For 6 crystals of space group P-62m that contain selenium I have put together the minimum direct gap and effective electron mass below. None of these numbers are measured. They come from PBEsol calculations run in Quantum ESPRESSO 7.5. I should add that the mean atomic mass was not calculated in the runs. You get it from the formula alone.

```
crystal   mean atomic mass (u)  minimum direct gap (eV)  electron mass (mₑ)
K5LiSe3                     49                     1.44                0.29
Cs5NaSe3                   103                     1.21                0.30
K5CuSe3                     55                     0.65                0.24
Rb5NaSe3                    76                     1.08                0.25
K5AgSe3                     60                     1.12                0.26
K5NaSe3                     51                     1.16                0.25
```

The effective electron mass and the minimum direct gap mostly move together in this table, with a larger effective electron mass usually meaning a larger minimum direct gap. Compare Cs5NaSe3 with K5LiSe3: the effective electron mass is 0.30 mₑ for Cs5NaSe3 and 0.29 mₑ for K5LiSe3, so Cs5NaSe3 has the larger effective electron mass. Even so, its minimum direct gap of 1.21 eV is smaller than the 1.44 eV of K5LiSe3.